I ran PBE calculations in Quantum ESPRESSO 7.5 for 7 crystals that contain niobium, and the table gives the resulting densities of states near the Fermi level. The geometries used here come from an earlier relaxation with PBEsol. The mean atomic mass requires no calculation beyond the formula itself.

```json
[
  {"crystal": "HfTiNbN3 (Imm2)", "mean atomic mass (u)": 60.2, "DOS within 0.2 eV of the Fermi level (states/eV per atom)": 0.353},
  {"crystal": "ZrNb2PdSi4 (Pm)", "mean atomic mass (u)": 62.0, "DOS within 0.2 eV of the Fermi level (states/eV per atom)": 0.446},
  {"crystal": "Nb5CN4 (P-6m2)", "mean atomic mass (u)": 53.3, "DOS within 0.2 eV of the Fermi level (states/eV per atom)": 0.295},
  {"crystal": "Zr2Nb3N5 (I4/mmm)", "mean atomic mass (u)": 53.1, "DOS within 0.2 eV of the Fermi level (states/eV per atom)": 0.410},
  {"crystal": "Li2Nb2Te3O3 (R3)", "mean atomic mass (u)": 63.0, "DOS within 0.2 eV of the Fermi level (states/eV per atom)": 0.517},
  {"crystal": "TaNbMo2 (Cmm2)", "mean atomic mass (u)": 116.4, "DOS within 0.2 eV of the Fermi level (states/eV per atom)": 0.644},
  {"crystal": "Ti3Nb2CN4 (R3m)", "mean atomic mass (u)": 39.7, "DOS within 0.2 eV of the Fermi level (states/eV per atom)": 0.366}
]
```

There is a general tendency for the density of states near the Fermi level to be higher in crystals whose mean atomic mass is higher, with some departures. An exception is HfTiNbN3: its mean atomic mass (60.2 u) is higher than that of Zr2Nb3N5 (53.1 u), yet its density of states near the Fermi level (0.353 states/eV per atom) is lower than that of Zr2Nb3N5 (0.410 states/eV per atom). The density of states near the Fermi level ranges from 0.295 states/eV per atom for Nb5CN4 to 0.644 states/eV per atom for TaNbMo2. For the 4 crystals that contain nitrogen, the density of states near the Fermi level averages 0.356 states/eV per atom. The remaining crystals average 0.536 states/eV per atom.